The following table summarises density, mean nearest-neighbour distance and melting point for 6 crystals that contain lanthanum. The values were computed in VASP 6.6.1 at the r2SCAN level. Melting points come from a machine-learned potential, with a correction to r2SCAN. Mean atomic masses were determined from the formulae and are not outputs of the calculations.

| crystal | structure | density (g/cm³) | mean nearest-neighbour distance (Å) | mean atomic mass (u) | melting point (K) |
|---|---|---|---|---|---|
| LaMg2 | cubic Laves | 3.68 | 3.28 | 63 | 1099 |
| LaAl4 | I4/mmm | 3.88 | 2.75 | 49 | 1400 |
| LaAl2 | cubic Laves | 4.78 | 3.04 | 64 | 1627 |
| LaPd | Cmcm | 7.95 | 3.06 | 123 | 1275 |
| LaAu | Cmcm | 10.07 | 3.16 | 168 | 1295 |
| LaPt | Cmcm | 10.97 | 3.04 | 167 | 1625 |

The melting point and the mean nearest-neighbour distance tend to move in opposite directions, a higher melting point usually being accompanied by a smaller mean nearest-neighbour distance. An exception is seen for LaAl2 and LaAl4: LaAl2 has the higher melting point of the two (1627 K against 1400 K), yet its mean nearest-neighbour distance is larger (3.04 Å against 2.75 Å). Of the crystals listed, LaAl2 has the highest melting point, at 1627 K, and LaMg2 the lowest, at 1099 K.